# A table of Fermi velocities for crystals that contain tin

For 8 crystals that contain tin we calculated the Fermi velocities with PBE, using GPAW, and the results are collected in the table below. All structures were relaxed with PBEsol before these calculations. The mean atomic mass listed in the table is taken from the formula rather than from the calculations.

| crystal | structure | mean atomic mass (u) | mean Fermi velocity (×10⁵ m/s) |
|---|---|---|---|
| InAgSn | Imm2 | 113.8 | 11.0 |
| RhSn | NiAs type | 110.8 | 7.7 |
| NiAg2Sn | F-43m | 98.3 | 8.1 |
| CuSn | NiAs type | 91.1 | 11.6 |
| NiSn | R-3m | 88.7 | 5.3 |
| TiMoSnC | Pmm2 | 68.6 | 2.2 |
| CdSnN2 | R3m | 64.8 | 1.9 |
| TiSnC2 | R-3m | 47.6 | 5.0 |

- The mean atomic mass and the Fermi velocity broadly rise together: a higher mean atomic mass usually comes with a higher Fermi velocity.
- RhSn and CuSn run against this tendency. Although the mean atomic mass of RhSn is higher, 110.8 u as against 91.1 u, its Fermi velocity (7.7 ×10⁵ m/s) is lower than that of CuSn (11.6 ×10⁵ m/s).
- Across the table, the Fermi velocity ranges from 1.9 ×10⁵ m/s for CdSnN2 to 11.6 ×10⁵ m/s for CuSn.